# Calculated formation energy and mean nearest-neighbour distance of crystals that contain indium

This table gives calculated values of formation energy and mean nearest-neighbour distance for 10 crystals that contain indium. The calculations were done with LDA in the unnamed plane-wave code. The mean atomic mass is fixed by the formula alone, so it does not depend on the calculations.

| crystal | structure | formation energy (eV/atom) | mean nearest-neighbour distance (Å) | mean atomic mass (u) |
|---|---|---|---|---|
| AlGa2InBi3As | Cm | 0.0002 | 2.6023 | 122.89 |
| Al3Ga4InSb8 | R3m | -0.1180 | 2.6353 | 90.55 |
| Al2InBSb4 | R3m | 0.1706 | 2.5178 | 83.33 |
| Ga2In2SbP3 | Cmm2 | -0.1903 | 2.4432 | 72.97 |
| In2CS | R3m | 0.2292 | 2.2469 | 68.43 |
| HfIn2CdO6 | P-6m2 | -2.0462 | 2.0543 | 61.65 |
| Ga2InP3 | Cc | -0.3368 | 2.3606 | 57.86 |
| ScAlGaInO6 | Cm | -2.7293 | 1.8949 | 35.25 |
| ScAl2InN4 | Pmmm | -1.1259 | 2.1352 | 33.72 |
| In3B5N8 | P3m1 | -0.0254 | 1.7894 | 31.91 |

The largest mean nearest-neighbour distance in this table is that of Al3Ga4InSb8, 2.6353 Å, while the smallest is that of In3B5N8, 1.7894 Å. As a rule, crystals with a larger mean nearest-neighbour distance also have a higher mean atomic mass, though there are exceptions. Compare Al3Ga4InSb8 with AlGa2InBi3As. Although Al3Ga4InSb8 has the larger mean nearest-neighbour distance of the two (2.6353 Å and 2.6023 Å), its mean atomic mass of 90.55 u is lower than the 122.89 u of AlGa2InBi3As.